Results for point defects in crystals that contain aluminium: change in volume per atom and distance to the site's neighbours

For this table we calculated the change in volume per atom and distance to the site's neighbours of 14 point defects in crystals that contain aluminium, using PET-OMat-S as implemented in UPET 0.3.1.

| crystal | crystal structure | defect | change in volume (%) | mean distance to neighbours (Å) |
|---|---|---|---|---|
| AlAs | zinc blende | C-doped, cell of 32 atoms | -4.1 | 2.017 |
| Nb3Al | Pm-3n | W-doped, cell of 32 atoms | -0.6 | 2.994 |
| HfNbAl6 | C2/m | Ge-doped, cell of 24 atoms | -0.1 | 2.897 |
| Al5InN6 | Cm | O-doped, cell of 36 atoms | 0.1 | 2.038 |
| Al2GaSb2As | P3m1 | Sn-doped, cell of 24 atoms | 0.2 | 2.630 |
| ZrAl6W | C2/m | 2.78% Sn, +1% biaxial strain in the (001) plane | 0.5 | 2.912 |
| Al5GaP3N3 | Cm | O-doped, cell of 36 atoms | 0.7 | 2.095 |
| Al3Ga2InN6 | Cm | 16.7% Ge | 0.9 | 1.928 |
| Al2Ga5As6P | R3m | Sb-doped, cell of 42 atoms | 1.2 | 2.620 |
| Sc6AlInN8 | Pmmm | 12.5% C | 1.6 | 2.268 |
| Al3Ga2InAs6 | Pm | Pb-doped, cell of 24 atoms | 3.2 | 2.768 |
| ScAl7N8 | Cm | 7.14% Hg | 3.5 | 2.241 |
| Al2SiO5 | Pnma | Zn-doped, cell of 32 atoms | 3.7 | 2.090 |
| AlGa5Sb5As | Cm | 20% Sn | 5.4 | 2.814 |

The change in volume per atom spans from -4.1 % for C-doped AlAs up to 5.4 % for AlGa5Sb5As with 20% Sn. In this table, change in volume per atom and distance to the site's neighbours do not appear to be related in any clear way.